Listed below are 15 crystals that contain zinc with their mean nearest-neighbour distance, formation energy and band gap. These are calculated values, obtained with PBEsol in the unnamed plane-wave code.

```
crystal,structure,mean nearest-neighbour distance (Å),formation energy (eV/atom),band gap (eV)
ZnSiO3,Pbcm,1.69,-2.2784,3.454
Sr2ZnMoO6,I4/m,2.06,-2.4349,2.196
MgZn4O5,I4/mmm,2.12,-1.6414,1.244
Zn5CdSe2S4,P3m1,2.35,-0.7301,1.338
Zn4CdTeSe4,Imm2,2.49,-0.5783,0.622
Zn5CdTe3Se3,P31m,2.51,-0.5029,0.563
ThZn4Co,Cmcm,2.54,-0.1616,0.000
Zn6Se5S,C2/m,2.57,-0.4315,0.000
ZnFe2HgSb4,P-3m1,2.61,0.0475,0.000
Zn2PbTe2Se,Cm,2.62,-0.3292,0.390
MgZn2Te3,P3m1,2.65,-0.5243,1.309
ZnHgSe2,R-3m,2.69,-0.2432,0.000
Na4Zn3HgAs4,I-42m,2.73,-0.3396,0.000
ZnPbTe2,R-3m,2.95,-0.2356,0.000
Y3Zn2Pd,P4/mmm,3.01,-0.5372,0.000
```

- There is a general tendency for the formation energy to be lower where the band gap is larger.
- This does not hold for Zn2PbTe2Se and Y3Zn2Pd. The band gap of Zn2PbTe2Se is larger, at 0.390 eV against 0.000 eV, but its formation energy is higher, at −0.3292 eV/atom against −0.5372 eV/atom.
- The mean band gap is 2.298 eV for the 3 crystals that contain oxygen, against 0.352 eV for the rest.